Using the unnamed code at the PBE level, the electronic permittivity and maximum zone-centre phonon frequency without LO shift were computed for 9 crystals that contain potassium, and the table below reports them.

```
crystal	structure	electronic relative permittivity	max. phonon at Γ, no LO shift (cm⁻¹)
K2In2IBr2Cl	P4mm	4.1	135
KSbS2	R-3m	8.3	246
KSn2Cl5	I4/mcm	3.9	247
KZnF3	cubic perovskite	2.4	376
K2PtF6	P-3m1	2.3	557
KScF4	I-4m2	2.0	564
KGaF4	I-4m2	1.9	590
K2SiF6	Fm-3m	1.9	692
KBrO3	R3m	2.7	764
```

Among all entries, KBrO3 shows the highest maximum zone-centre phonon frequency without LO shift and K2In2IBr2Cl the lowest maximum zone-centre phonon frequency without LO shift, with values of 764 cm⁻¹ and 135 cm⁻¹ respectively. Across the table, crystals with a higher maximum zone-centre phonon frequency without LO shift mostly have a lower electronic permittivity, although the link is not strict. One exception is KBrO3 compared with KScF4. Although the maximum zone-centre phonon frequency without LO shift of KBrO3 is higher, at 764 cm⁻¹ against 564 cm⁻¹, its electronic permittivity of 2.7 is higher than the 2.0 of KScF4. The crystals KSbS2 and KSn2Cl5 have nearly the same maximum zone-centre phonon frequency without LO shift (246 cm⁻¹ and 247 cm⁻¹) but clearly different values of electronic permittivity, 8.3 and 3.9 respectively. Averaged over the 5 crystals that contain fluorine, the maximum zone-centre phonon frequency without LO shift is 556 cm⁻¹. For the rest of the table the mean is 348 cm⁻¹.